The table lists distance to the site's neighbours, maximum gap near the Fermi level and change in volume per atom for 12 point defects in crystals that contain selenium, calculated with optB88-vdW in CP2K.

| crystal | crystal structure | defect | mean distance to neighbours (Å) | max. gap near the Fermi level (eV) | change in volume (%) |
|---|---|---|---|---|---|
| Mo4Se5S3 | Cm | 10% P | 2.4233 | 0.41 | −1.36 |
| MoTeSe | P-6m2 | 12.5% As, −0.75% biaxial strain in the (0001) plane | 2.5568 | 0.45 | −1.31 |
| Mo2SeS3 | P3m1 | P-doped, cell of 24 atoms | 2.4290 | 0.34 | −1.23 |
| Sb2TeSe2 | R3m | P-doped, cell of 35 atoms | 2.9373 | 0.30 | −1.03 |
| GeSb2Se4 | R3m | Sn-doped, cell of 28 atoms | 3.0048 | 0.38 | −0.46 |
| Hf2SeS3 | P3m1 | In-doped, cell of 24 atoms | 2.6427 | 0.61 | 0.06 |
| HfSe2 | CdI2 type | 5.56% In | 2.7877 | 0.57 | 0.24 |
| Se5S | P1 | 4% Sb | 2.6927 | 0.53 | 0.25 |
| Pb2SeS | R-3m | Sb-doped, cell of 28 atoms | 3.1460 | 0.44 | 0.31 |
| InSe | R3m | Pb-doped, cell of 28 atoms | 2.9122 | 0.25 | 1.15 |
| PbSe | rock salt | I-doped, cell of 32 atoms | 3.3470 | 0.45 | 1.82 |
| Cd6Se5S | Cm | 20% Cl | 2.7985 | 0.35 | 2.66 |

The change in volume per atom spans −1.36 % (Mo4Se5S3 with 10% P) to 2.66 % (Cd6Se5S with 20% Cl). The distance to the site's neighbours and the change in volume per atom tend to rise together, with some exceptions.

P-doped Sb2TeSe2 and Se5S with 4% Sb run against this: P-doped Sb2TeSe2 has the larger distance to the site's neighbours (2.9373 Å against 2.6927 Å), yet its change in volume per atom is smaller, −1.03 % against 0.25 %. A similar distance to the site's neighbours does not ensure a similar change in volume per atom: HfSe2 with 5.56% In and Cd6Se5S with 20% Cl have 2.7877 Å and 2.7985 Å, yet 0.24 % and 2.66 %. Crystals that contain molybdenum, 3 in all, show a mean change in volume per atom of −1.30 %. For the others the mean is 0.56 %.